This table holds calculated substitution energy, distance to the site's neighbours and change in volume per atom for 11 nitrogen-doped crystals that contain carbon. I ran the calculations in UPET at the PET-OMAD-S level.

```
crystal     crystal structure                     defect  substitution energy (eV)  mean distance to neighbours (Å)  change in volume (%)
Si2GeC                   P3m1  N-doped, cell of 32 atoms                      -0.1                           2.0362                   0.4
Si2Ge2SnC                P3m1  N-doped, cell of 24 atoms                      -0.8                           1.8175                   0.4
NbC                 rock salt  N-doped, cell of 54 atoms                      -1.4                           2.2934                  -0.1
SiC                    P6_3mc  N-doped, cell of 32 atoms                      -1.4                           1.9153                  -0.6
In2TeC                    R3m  N-doped, cell of 28 atoms                      -1.5                           2.2912                  -0.2
Ta2WMoC4                 Amm2  N-doped, cell of 24 atoms                      -1.9                           2.2213                  -0.5
MoSi5C6                    Cm  N-doped, cell of 36 atoms                      -2.0                           1.9234                  -0.6
ZrVC2                  P4/mmm  N-doped, cell of 32 atoms                      -2.0                           2.2858                   0.1
TaNb2SiC4                P3m1  N-doped, cell of 32 atoms                      -2.1                           2.0196                  -0.6
Zr4Al2CS                P-3m1  N-doped, cell of 32 atoms                      -2.2                           2.2848                  -0.7
Ti3NbAl2C2               P3m1  N-doped, cell of 32 atoms                      -2.3                           2.0807                  -0.7
```

In this table the highest substitution energy belongs to N-doped Si2GeC, with -0.1 eV, and the lowest substitution energy to N-doped Ti3NbAl2C2, with -2.3 eV. Crystals with a larger change in volume per atom mostly have a higher substitution energy as well.

The tendency does not hold for N-doped ZrVC2 and N-doped SiC. The change in volume per atom of N-doped ZrVC2 is larger (0.1 % against -0.6 %), but its substitution energy (-2.0 eV) is lower than that of N-doped SiC (-1.4 eV). Averaged over the 5 crystals that contain silicon, the substitution energy is -1.3 eV. For the rest it is -1.9 eV.